Computed shear modulus, Debye temperature, static permittivity and elastic constant C44 of crystals that contain tin

Here are 9 crystals that contain tin with their shear modulus, Debye temperature, static permittivity and elastic constant C44, calculated with PBEsol using VASP.

| crystal | structure | shear modulus (GPa) | elastic Debye temperature (K) | static relative permittivity | C44 (GPa) |
|---|---|---|---|---|---|
| SnO2 | Fd-3m | 54.43 | 418.75 | 7.15 | 71.0 |
| Mg2SiSnN4 | I-4 | 76.65 | 610.23 | 9.43 | 124.3 |
| ZrSiGeSnO8 | I-4m2 | 86.50 | 595.20 | 12.21 | 85.1 |
| NaSnN | P6_3mc | 34.18 | 334.94 | 13.64 | 15.3 |
| SiGeSn2O8 | I-4m2 | 81.30 | 559.06 | 14.08 | 73.6 |
| Na2SnAs2S6 | P-3 | 17.25 | 264.25 | 15.08 | 11.5 |
| MgSnN2 | R-3m | 124.01 | 650.33 | 21.96 | 101.9 |
| SnSiO4 | I-4m2 | 70.91 | 550.78 | 22.28 | 68.4 |
| Ce2SnO6 | P-3m1 | 69.92 | 445.35 | 26.49 | 101.6 |

On the whole, the shear modulus rises with the Debye temperature in this table. Mg2SiSnN4 doesn't follow this. Its Debye temperature is higher than that of ZrSiGeSnO8 (610.23 K against 595.20 K), yet its shear modulus, 76.65 GPa, is lower than the 86.50 GPa of ZrSiGeSnO8. The 4 crystals that contain silicon have a mean Debye temperature of 578.82 K, and the others one of 422.72 K.